The table lists minimum direct gaps for 8 crystals of space group P3m1, calculated at the GLLB-SC level with GPAW. Structures used here come from an earlier relaxation with r2SCAN. The mean atomic mass needs no calculation of the crystal and is derived from the formula alone.

```
crystal     mean atomic mass (u)  minimum direct gap (eV)
MgBeSe2                       48                      4.7
MgZn5Se2S4                    53                      2.9
ZnPbS2                        84                      2.7
MgCdSe2                       74                      2.7
MgZnTe2                       86                      2.2
Al2SbAs                       63                      1.1
Cd3HgSe2S2                    95                      1.0
BeCdHgSe3                     93                      0.9
```

Among these crystals, the largest minimum direct gap belongs to MgBeSe2 and the smallest minimum direct gap to BeCdHgSe3. The mean atomic mass tends to run against the minimum direct gap: a larger minimum direct gap usually comes with a lower mean atomic mass. The tendency does not hold for ZnPbS2 and Al2SbAs. With a larger minimum direct gap (2.7 eV against 1.1 eV), ZnPbS2 still has a higher mean atomic mass (84 u against 63 u). Averaged over the 4 crystals that contain magnesium, the minimum direct gap is 3.1 eV, compared with 1.4 eV for the rest.